### Films that contain boron: electron affinity, surface energy and minimum direct gap

We calculated electron affinity, surface energy and minimum direct gap for 8 films that contain boron. The runs used PBEsol in GPAW. Results are in the table.

```
crystal	crystal structure	film	electron affinity (eV)	surface energy (J/m²)	minimum direct gap (eV)
CuBS2(110)	I-42d	7.0 Å	4.0	0.4	1.47
InBP2(11-20)	P3m1	7.2 Å	4.3	0.2	0.88
AlBSbAs(11-20)	R3m	3.8 Å	4.1	0.7	1.33
CsBSe3(001)	P2_1/c	5.9 Å	3.0	0.2	1.63
B2PN(11-20)	P3m1	7.2 Å	4.0	0.2	1.10
AlBAsN(11-20)	R3m	8.1 Å	4.3	1.2	0.90
RbBSe3(010)	P2_1/c	12.3 Å	2.1	0.1	1.79
NaBF4(001)	Cmcm	6.9 Å	1.5	0.1	7.96
```

Sorting by electron affinity roughly sorts by surface energy too. A larger electron affinity mostly means a higher surface energy. Compare InBP2(11-20) and CuBS2(110). Electron affinity: 4.3 eV and 4.0 eV. Surface energy: 0.2 J/m² and 0.4 J/m². So InBP2(11-20) has the larger electron affinity but the lower surface energy.